**Calculated density of states near the Fermi level and substitution energy of aluminium-doped crystals**

The density of states near the Fermi level and substitution energy shown below were not measured but calculated, with PBEsol in VASP, for 13 aluminium-doped crystals.

```json
[
  {"crystal": "YSc2N3", "crystal structure": "P-3m1", "defect": "Al-doped, cell of 24 atoms", "DOS within 0.4 eV of the Fermi level (states/eV per atom)": 0.04, "substitution energy (eV)": 2.5},
  {"crystal": "Si6GeC5", "crystal structure": "Pmm2", "defect": "Al-doped, cell of 48 atoms", "DOS within 0.4 eV of the Fermi level (states/eV per atom)": 0.06, "substitution energy (eV)": 0.1},
  {"crystal": "Mg4GaBi", "crystal structure": "R-3m", "defect": "Al-doped, cell of 24 atoms", "DOS within 0.4 eV of the Fermi level (states/eV per atom)": 0.21, "substitution energy (eV)": 0.6},
  {"crystal": "ZnCu", "crystal structure": "R-3m", "defect": "Al-doped, cell of 32 atoms", "DOS within 0.4 eV of the Fermi level (states/eV per atom)": 0.26, "substitution energy (eV)": -0.2},
  {"crystal": "SrAuSi3", "crystal structure": "I4mm", "defect": "Al-doped, cell of 25 atoms", "DOS within 0.4 eV of the Fermi level (states/eV per atom)": 0.28, "substitution energy (eV)": 0.1},
  {"crystal": "CoSi2", "crystal structure": "I4/mmm", "defect": "Al-doped, −0.8% biaxial strain in the (001) plane, cell of 24 atoms", "DOS within 0.4 eV of the Fermi level (states/eV per atom)": 0.39, "substitution energy (eV)": 0.4},
  {"crystal": "Co3Sn2S2", "crystal structure": "R-3m", "defect": "Al-doped, cell of 28 atoms", "DOS within 0.4 eV of the Fermi level (states/eV per atom)": 0.51, "substitution energy (eV)": -0.3},
  {"crystal": "CoNi2S4", "crystal structure": "spinel", "defect": "Al-doped, cell of 28 atoms", "DOS within 0.4 eV of the Fermi level (states/eV per atom)": 0.55, "substitution energy (eV)": -0.2},
  {"crystal": "FeSe3C", "crystal structure": "R-3c", "defect": "Al-doped, cell of 30 atoms", "DOS within 0.4 eV of the Fermi level (states/eV per atom)": 0.59, "substitution energy (eV)": -3.0},
  {"crystal": "BaRh2As2", "crystal structure": "I4/mmm", "defect": "Al-doped, cell of 25 atoms", "DOS within 0.4 eV of the Fermi level (states/eV per atom)": 0.59, "substitution energy (eV)": 0.4},
  {"crystal": "Ba3LiN", "crystal structure": "P6_3/mmc", "defect": "Al-doped, cell of 30 atoms", "DOS within 0.4 eV of the Fermi level (states/eV per atom)": 0.79, "substitution energy (eV)": 0.0},
  {"crystal": "La3Si2", "crystal structure": "P4/mbm", "defect": "Al-doped, cell of 30 atoms", "DOS within 0.4 eV of the Fermi level (states/eV per atom)": 1.02, "substitution energy (eV)": 1.0},
  {"crystal": "Co2B", "crystal structure": "I4/mcm", "defect": "Al-doped, cell of 24 atoms", "DOS within 0.4 eV of the Fermi level (states/eV per atom)": 1.09, "substitution energy (eV)": 1.8}
]
```

Of all the crystals listed, Al-doped YSc2N3 has the highest substitution energy (2.5 eV) and Al-doped FeSe3C the lowest (−3.0 eV). Knowing the substitution energy of a crystal in this table does not tell us much about its density of states near the Fermi level, since the two show no clear relation here.